The table lists 8 crystals of space group I-4 with their Young's modulus, transverse speed of sound and longitudinal speed of sound. I calculated all values with PBEsol in the unnamed plane-wave code.

```
crystal     Young's modulus (GPa)  transverse speed of sound (km/s)  longitudinal speed of sound (km/s)
HfSnS4                       16.6                               1.3                               2.163
Al4GaP5                     119.2                               4.2                               7.422
ZrZnCu2Se4                   37.2                               1.5                               3.974
MnGaInTe4                    39.5                               1.7                               2.980
InTlTeS4                     30.1                               1.5                               2.576
MgZnCd2Se4                   47.9                               1.9                               3.921
Ga2CdO4                      71.7                               2.2                               4.688
MgCdSi2P4                    94.4                               3.4                               6.359
```

Of all entries, Al4GaP5 shows the highest transverse speed of sound, 4.2 km/s. At the other end is HfSnS4, with 1.3 km/s. On the whole, the transverse speed of sound follows the Young's modulus: a higher Young's modulus mostly comes with a higher transverse speed of sound.